**Computed values for crystals of space group P4/mmm: density and mean nearest-neighbour distance**

With SCAN in VASP 6.6.1, the density and mean nearest-neighbour distance were calculated for 10 crystals of space group P4/mmm. The results are listed in the table. Unlike the other columns, the mean atomic mass is taken from the formula. No calculation is needed for it.

| crystal | mean atomic mass (u) | density (g/cm³) | mean nearest-neighbour distance (Å) |
|---|---|---|---|
| PdPt | 150.75 | 17.014 | 2.748 |
| TiNbN2 | 42.20 | 6.912 | 2.158 |
| InAs | 94.87 | 6.799 | 2.838 |
| Ba2TiNbO6 | 51.14 | 6.403 | 2.179 |
| TiVN2 | 31.71 | 5.829 | 2.081 |
| GaAlAs2 | 61.64 | 5.538 | 2.643 |
| Sr2TiNbO6 | 41.20 | 5.450 | 2.132 |
| ScTiN2 | 30.21 | 4.830 | 2.178 |
| BaSrF4 | 50.16 | 4.677 | 2.556 |
| Ca2TiNbO6 | 31.69 | 4.342 | 2.095 |

A tendency is seen between mean nearest-neighbour distance and mean atomic mass. Where the mean nearest-neighbour distance is larger, the mean atomic mass is mostly higher too. ScTiN2 is an exception. Its mean nearest-neighbour distance is larger than that of TiVN2 (2.178 Å against 2.081 Å). Yet its mean atomic mass, 30.21 u, is lower than that of TiVN2, 31.71 u. At the top of the range in mean nearest-neighbour distance stands InAs, with 2.838 Å. At the bottom stands TiVN2, with 2.081 Å.